This table covers 15 crystals of space group R3. For each, it gives the longitudinal speed of sound and bulk modulus, calculated with MACE-MPA-0 in MACE.

| crystal | longitudinal speed of sound (km/s) | bulk modulus (GPa) |
|---|---|---|
| MgTi2CdO6 | 6.710 | 142 |
| InCo4Ge3 | 4.985 | 139 |
| Li4TaNb2BiO12 | 5.619 | 99 |
| LaScAlBiO6 | 5.594 | 135 |
| Li2TaAsO6 | 6.939 | 147 |
| CaMgSn2O6 | 6.394 | 129 |
| Mn3FeGe4 | 5.056 | 108 |
| MgCdGeSnO6 | 6.702 | 169 |
| PdPt3BiSb7 | 3.716 | 87 |
| Si5SnC6 | 9.593 | 191 |
| Zn4SiGe3O12 | 7.370 | 193 |
| VIn3O6 | 6.069 | 160 |
| Na2NbSbO6 | 5.123 | 69 |
| Sc3GaIn2N6 | 5.988 | 116 |
| LuGa3O6 | 6.021 | 175 |

The highest longitudinal speed of sound in the table belongs to Si5SnC6 (9.593 km/s). The lowest longitudinal speed of sound belongs to PdPt3BiSb7 (3.716 km/s). A trend links the two properties. When the bulk modulus is higher, the longitudinal speed of sound is usually higher as well.

InCo4Ge3 and Li4TaNb2BiO12 go against this trend. The bulk modulus of InCo4Ge3 is higher (139 GPa against 99 GPa). Yet its longitudinal speed of sound is lower: 4.985 km/s against 5.619 km/s. Another exception involves LuGa3O6 and MgTi2CdO6. LuGa3O6 has the higher bulk modulus, with 175 GPa compared with 142 GPa for MgTi2CdO6. Even so, its longitudinal speed of sound of 6.021 km/s is lower than the 6.710 km/s of MgTi2CdO6. The mean longitudinal speed of sound is 7.563 km/s among the 3 crystals that contain tin and 5.766 km/s among the remaining ones.